## Computed density of states near the Fermi level, work function and mean nearest-neighbour distance across a set of films with (001) faces that contain tantalum

Using VASP 6.6.1, the density of states near the Fermi level, work function and mean nearest-neighbour distance of the 10 films with (001) faces that contain tantalum collected in this table were computed with PBEsol.

```
crystal           crystal structure                     film  DOS within 0.2 eV of the Fermi level (states/eV per atom)  work function (eV)  mean nearest-neighbour distance (Å)
Ta3Ag(001)                        –  13 Å, Ag at the surface                                                      0.916                 4.4                                2.814
Ta(001)                           –  13 Å, Ta at the surface                                                      0.962                 3.9                                2.781
TaNbW(001)                        –  10 Å, Ta at the surface                                                      1.077                 4.1                                2.720
TaW2Mo(001)                    C2/c                    9.0 Å                                                      0.679                 4.7                                2.677
Ta4InTe4Se4(001)              F-43m                    5.5 Å                                                      0.776                 4.5                                2.610
HfTa2Pt2Si4(001)                  –  13 Å, Pt at the surface                                                      0.571                 4.9                                2.601
TaNi2(001)                   I4/mmm                   15.6 Å                                                      0.580                 5.2                                2.553
TiTaNi2Si4(001)                   –  10 Å, Ta at the surface                                                      0.638                 4.1                                2.351
TaC(001)                  rock salt                    8.9 Å                                                      0.307                 3.6                                2.125
TaNiB2(001)                       –   8 Å, Ni at the surface                                                      0.547                 4.9                                1.976
```

At the upper end of the range of mean nearest-neighbour distance lies Ta3Ag(001) with 2.814 Å, and at the lower end TaNiB2(001) with 1.976 Å. There is a general tendency for the density of states near the Fermi level to be higher where the mean nearest-neighbour distance is larger. Compared with TaNbW(001), Ta3Ag(001) has a larger mean nearest-neighbour distance (2.814 Å vs. 2.720 Å) and still a lower density of states near the Fermi level (0.916 states/eV per atom vs. 1.077 states/eV per atom), contrary to the trend.